Crystals that contain tellurium: transverse speed of sound, formation energy and Young's modulus

Calculated values (PBEsol, VASP 6.6.1) of the transverse speed of sound, formation energy and Young's modulus for 9 crystals that contain tellurium follow.

| crystal | transverse speed of sound (km/s) | formation energy (eV/atom) | Young's modulus (GPa) |
|---|---|---|---|
| ZnCd3Te2S2 (Cmm2) | 1.81 | -0.48 | 48 |
| ZnSn3Te4 (Pm-3m) | 2.03 | -0.22 | 70 |
| Ba2MgTeO6 (Fm-3m) | 3.50 | -2.43 | 198 |
| CdPbTeSe (R3m) | 1.66 | -0.39 | 58 |
| Be5HgTe6 (Cm) | 2.38 | -0.29 | 84 |
| Pt2TeS (Fmmm) | 1.29 | -0.21 | 49 |
| Mg2ZnCdTe2O2 (Pm) | 2.01 | -1.17 | 59 |
| Mg3Te2Se (Imm2) | 1.86 | -0.94 | 34 |
| SnPb3Te3Se (P4/mmm) | 1.88 | -0.38 | 70 |

Of all entries, Ba2MgTeO6 has the highest transverse speed of sound, at 3.50 km/s, and Pt2TeS the lowest, at 1.29 km/s. Where the transverse speed of sound is higher, the Young's modulus is mostly higher too. An exception: Mg3Te2Se, with transverse speed of sound 1.86 km/s, has a Young's modulus of 34 GPa, while CdPbTeSe, with transverse speed of sound 1.66 km/s, has 58 GPa. So Mg3Te2Se has the higher transverse speed of sound, but its Young's modulus is lower. The mean transverse speed of sound is 2.46 km/s among the 3 crystals that contain magnesium and 1.84 km/s among the rest.